### Minimum direct gap, density and volume per atom across crystals of space group R3m

For 10 crystals of space group R3m I calculated the minimum direct gap, density and volume per atom with PBE+D4, using CP2K 2026.2, and collected the results in the table below.

| crystal | minimum direct gap (eV) | density (g/cm³) | volume per atom (Å³) |
|---|---|---|---|
| Bi2Sb2Te3Se3 | 0.20 | 7.06 | 30.119 |
| In4TeSeS2 | 0.20 | 5.22 | 29.050 |
| InSe | 0.27 | 5.48 | 29.381 |
| AlInAs2 | 0.41 | 4.71 | 25.727 |
| ZnCdTe2 | 0.70 | 5.68 | 31.669 |
| Ga2AsP | 0.90 | 4.73 | 21.540 |
| ZnSiN2 | 0.92 | 4.78 | 10.556 |
| CuSbSeO | 0.95 | 6.16 | 18.877 |
| B4SbAsP2 | 1.80 | 4.64 | 13.494 |
| ZnS | 2.15 | 4.14 | 19.553 |

Among the 3 crystals that contain indium, the mean minimum direct gap is 0.29 eV. The remaining crystals give 1.09 eV. There is a general tendency for the minimum direct gap to be smaller when the volume per atom is larger, but it is a tendency, not a strict rule.

ZnCdTe2 and In4TeSeS2 go against the trend. The volume per atom is larger for ZnCdTe2 (31.669 Å³ versus 29.050 Å³), but the minimum direct gap of ZnCdTe2 (0.70 eV) is larger than that of In4TeSeS2 (0.20 eV). ZnS and ZnSiN2 are also an exception. The volume per atom of ZnS (19.553 Å³) is larger than that of ZnSiN2 (10.556 Å³), and still the minimum direct gap of ZnS (2.15 eV) is larger than the 0.92 eV of ZnSiN2.